Using GPAW at the PBEsol level, I obtained the effective electron mass and mean nearest-neighbour distance for 12 sheets that contain tin, as tabulated below.

```
crystal      electron mass (mₑ)  mean nearest-neighbour distance (Å)
Ge2Sn2Se5S3               0.363                                2.509
Sn3Se4S2                  0.327                                2.630
ZnSnSe2                   0.413                                2.545
Sn3Se2S4                  0.344                                2.593
GeSnBi4Te8                0.098                                3.021
SnSb2Te4                  0.095                                3.032
HfSn3Se6S2                0.332                                2.639
Hf2TiSnS8                 0.347                                2.475
MgSnSeS                   0.207                                2.538
ZrSnS4                    0.723                                2.545
ZnSnS2                    0.513                                2.417
ZnSnTe2                   0.302                                2.688
```

As a rule, though not without exceptions, the crystals with a larger effective electron mass are those whose mean nearest-neighbour distance is smaller. An exception: ZrSnS4 has a larger effective electron mass than Hf2TiSnS8 (0.723 mₑ against 0.347 mₑ), yet its mean nearest-neighbour distance of 2.545 Å is larger than the 2.475 Å of Hf2TiSnS8.

The mean effective electron mass is 0.165 mₑ for the 3 crystals that contain tellurium and 0.397 mₑ for those that do not. In terms of effective electron mass, ZrSnS4 (0.723 mₑ) and SnSb2Te4 (0.095 mₑ) mark the two ends of the set.